## Minimum direct gaps of crystals of space group P6_3mc

The table lists the minimum direct gaps of 6 crystals of space group P6_3mc, calculated with WC in Quantum ESPRESSO. Structure relaxation had been done beforehand with PBEsol. Mean atomic mass follows from the formula alone and is not a result of the calculations.

```
crystal,mean atomic mass (u),minimum direct gap (eV)
MgS,28.2,3.29
ZnS,48.7,2.05
CdS,72.2,0.97
KBeSb,56.6,0.60
KMgSb,61.7,0.58
KZnSb,75.4,0.28
```

Mean atomic mass and minimum direct gap mostly change in opposite directions, with higher mean atomic masses going along with smaller minimum direct gaps. CdS and KBeSb go against this. CdS has the higher mean atomic mass (72.2 u against 56.6 u), yet its minimum direct gap, 0.97 eV, is larger than that of KBeSb, 0.60 eV. A mean minimum direct gap of 0.49 eV holds for the 3 crystals that contain potassium. The rest average 2.10 eV.